### Calculated elastic constant C33, elastic constant C44 and shear modulus of crystals that contain silicon

Calculated values of the elastic constant C33, elastic constant C44 and shear modulus are reported here for 9 crystals that contain silicon. All calculations were carried out in UPET 0.3.1 at the PET-OMat-S level.

| crystal | structure | C33 (GPa) | C44 (GPa) | shear modulus (GPa) |
|---|---|---|---|---|
| NbSi4C5 | P3m1 | 447.9 | 60 | 106.84 |
| HfNiSi4 | R-3m | 292.8 | 76 | 64.39 |
| VNiSi4 | R-3m | 242.8 | 95 | 59.47 |
| Ni2PtIrSi2 | P3m1 | 162.0 | 48 | 53.36 |
| Ta2SiC | R-3m | 299.1 | 17 | 31.79 |
| Si11Ge | R3 | 189.3 | 53 | 61.05 |
| Ni3RuSi4 | R3 | 324.0 | 79 | 72.37 |
| Si4GeC5 | I-4m2 | 359.4 | 216 | 172.80 |
| ZrVSiC | R3m | 256.1 | 32 | 47.79 |

The lowest elastic constant C44 was calculated for Ta2SiC and the highest for Si4GeC5, with values of 17 GPa and 216 GPa respectively. Crystals with a higher shear modulus tend to have a higher elastic constant C44 as well. This tendency is not followed by NbSi4C5 and VNiSi4. Although NbSi4C5 has the higher shear modulus (106.84 GPa, compared with 59.47 GPa for VNiSi4), its elastic constant C44 of 60 GPa is lower than the 95 GPa of VNiSi4.